Below are the lattice parameter c and net spin moment per atom of 8 crystals of space group Fddd that contain arsenic. The calculations used PBE as implemented in VASP.

| crystal | c (Å) | net moment per atom (μB) |
|---|---|---|
| SrFe2As4 | 21.09 | 0.0 |
| MnSnAs | 18.39 | 0.8 |
| BaCo2As4 | 20.92 | 0.1 |
| SrCo2As4 | 21.01 | 0.1 |
| LaCo2As4 | 21.08 | 0.2 |
| BaFe2As4 | 21.16 | 0.0 |
| BaMn2As4 | 21.59 | 0.4 |
| BaNi2As4 | 20.38 | 0.0 |

BaMn2As4 has the largest lattice parameter c in the table, 21.59 Å, and MnSnAs has the smallest lattice parameter c, 18.39 Å. The net spin moment per atom does not follow the lattice parameter c in any clear way here.